## Band gaps across a set of crystals that contain sulfur

For 9 crystals that contain sulfur, we calculated the band gaps with G0W0@PBEsol in VASP 6.6.1, and the results are listed in the table. The structures used here had already been relaxed with another method, PBE. One column is not a result of the calculations at all: the mean atomic mass is given by the formula.

| crystal | mean atomic mass (u) | band gap (eV) |
|---|---|---|
| Pb2SeS (R-3m) | 131 | 0.8 |
| NaNbS2 (P6_3/mmc) | 45 | 1.0 |
| KSbS2 (R-3m) | 56 | 1.6 |
| ScCuS2 (P3m1) | 43 | 1.8 |
| Na3SbSe3S (R3m) | 57 | 2.3 |
| KLaTeS (R3m) | 84 | 2.6 |
| Be4SeS3 (P-43m) | 26 | 3.8 |
| K2S (antifluorite) | 37 | 3.9 |
| BeS (zinc blende) | 21 | 4.4 |

If we sort the table by band gap, BeS comes out on top with 4.4 eV and Pb2SeS at the bottom with 0.8 eV. Here band gap and mean atomic mass tend to go in opposite directions: where the band gap is larger, the mean atomic mass is mostly lower. A counterexample is KLaTeS, which has a larger band gap than NaNbS2 (2.6 eV against 1.0 eV) and still a mean atomic mass that is higher (84 u against 45 u).